## Values of distance to the site's neighbours and gap between filled and empty levels in iron-doped crystals that contain germanium

The table below lists the distance to the site's neighbours and gap between filled and empty levels of 6 iron-doped crystals that contain germanium, all calculated with PBEsol in the unnamed plane-wave code.

| crystal | crystal structure | defect | mean distance to neighbours (Å) | gap between filled and empty levels (eV) |
|---|---|---|---|---|
| Ge | P6_3/mmc | Fe-doped, cell of 48 atoms | 2.271 | 0.28 |
| Si2GeSnO8 | C2 | Fe-doped, cell of 48 atoms | 1.765 | 0.73 |
| GeO2 | P3_121 | Fe-doped, cell of 27 atoms | 1.765 | 0.76 |
| Al2SiGeO7 | Cm | Fe-doped, cell of 44 atoms | 1.759 | 0.62 |
| Ge3N4 | P6_3/m | Fe-doped, cell of 42 atoms | 1.843 | 0.00 |
| Si3Ge4Sn | I2_12_12_1 | Fe-doped, cell of 32 atoms | 2.326 | 0.00 |

Of the crystals listed, 3 contain oxygen. Their gap between filled and empty levels averages 0.70 eV, against 0.09 eV for the remaining ones. Broadly, where the distance to the site's neighbours is larger, the gap between filled and empty levels is smaller. One departure concerns Fe-doped GeO2 and Fe-doped Al2SiGeO7. With 1.765 Å, Fe-doped GeO2 has a larger distance to the site's neighbours than Fe-doped Al2SiGeO7 with 1.759 Å, but its gap between filled and empty levels is larger: 0.76 eV compared with 0.62 eV.